# Lattice parameter c and volume per atom of crystals of space group Ccce

The table lists the calculated lattice parameter c and volume per atom of 14 crystals of space group Ccce, obtained with PBEsol in GPAW 26.7.0.

```json
[
  {"crystal": "PtPb4", "c (Å)": 6.657, "volume per atom (Å³)": 26.8},
  {"crystal": "AuSn4", "c (Å)": 6.511, "volume per atom (Å³)": 24.8},
  {"crystal": "PdSn4", "c (Å)": 6.398, "volume per atom (Å³)": 23.4},
  {"crystal": "In4Au", "c (Å)": 6.359, "volume per atom (Å³)": 24.0},
  {"crystal": "CuSn4", "c (Å)": 6.271, "volume per atom (Å³)": 23.2},
  {"crystal": "In4Cu", "c (Å)": 6.154, "volume per atom (Å³)": 22.4},
  {"crystal": "PtGe4", "c (Å)": 5.868, "volume per atom (Å³)": 17.5},
  {"crystal": "Ga4Au", "c (Å)": 5.674, "volume per atom (Å³)": 18.3},
  {"crystal": "Ga4Ag", "c (Å)": 5.609, "volume per atom (Å³)": 18.3},
  {"crystal": "ZnGa4", "c (Å)": 5.526, "volume per atom (Å³)": 17.9},
  {"crystal": "Al4Cu", "c (Å)": 5.523, "volume per atom (Å³)": 16.6},
  {"crystal": "Al4Pt", "c (Å)": 5.499, "volume per atom (Å³)": 17.5},
  {"crystal": "Ga4Pt", "c (Å)": 5.478, "volume per atom (Å³)": 17.7},
  {"crystal": "Al4Co", "c (Å)": 5.461, "volume per atom (Å³)": 16.2}
]
```

The largest volume per atom, 26.8 Å³, belongs to PtPb4, the smallest, 16.2 Å³, to Al4Co. A larger lattice parameter c tends to go with a larger volume per atom. Although the lattice parameter c of PtGe4 is larger than that of ZnGa4 (5.868 Å against 5.526 Å), its volume per atom is smaller (17.5 Å³ against 17.9 Å³). The 3 crystals that contain aluminium have a mean volume per atom of 16.8 Å³, the others one of 21.3 Å³.